Here are the formation energy and band gap of 21 crystals that contain lutetium. None of these values is taken from experiment: each comes from my own PBE calculation in VASP 6.6.1.

```
crystal                formation energy (eV/atom)  band gap (eV)
LuSc3O6 (R3)                                −3.56          4.321
La3LuO6 (Pm)                                −3.46          3.785
Lu4NbGaO10 (Cc)                             −3.15          3.536
LaLuCl2O2 (Imma)                            −3.06          4.473
Lu2TaNbSi4O16 (P-4m2)                       −2.97          2.719
KLuTaAlO6 (P4mm)                            −2.84          1.894
Lu2ZrCoO6 (Fm-3m)                           −2.38          0.000
LuCrFeO4 (R3m)                              −2.20          0.000
LuScAlN3 (I4mm)                             −1.50          0.406
LuScSe3 (R-3c)                              −1.49          1.037
LuZrAu2Pt2 (Cm)                             −0.95          0.000
LuAuGe (P6_3mc)                             −0.75          0.000
LuH2 (fluorite)                             −0.65          0.000
Lu4MgZnPd2 (R-3m)                           −0.55          0.000
Lu2Ga8Co (P4/mmm)                           −0.45          0.000
LaLuCrGa6 (F-43m)                           −0.43          0.000
LuIn2N3 (Immm)                              −0.37          0.227
Lu2In3Sn3 (Pmm2)                            −0.34          0.000
LuInAg2 (Heusler)                           −0.31          0.000
LuAl5 (P6/mmm)                              −0.13          0.000
LuYIr6C4 (P6/mmm)                            0.10          0.000
```

I find the highest formation energy for LuYIr6C4 (0.10 eV/atom) and the lowest for LuSc3O6 (−3.56 eV/atom). In most cases, the crystal with the larger band gap has the lower formation energy. Not every pair follows this. For LuIn2N3 the band gap is 0.227 eV and for Lu2ZrCoO6 it is 0.000 eV, so LuIn2N3 has the larger band gap, yet the formation energy of LuIn2N3, −0.37 eV/atom, is higher than that of Lu2ZrCoO6, −2.38 eV/atom. Averaged over the 8 crystals that contain oxygen, the formation energy is −2.95 eV/atom. The remaining crystals average −0.60 eV/atom.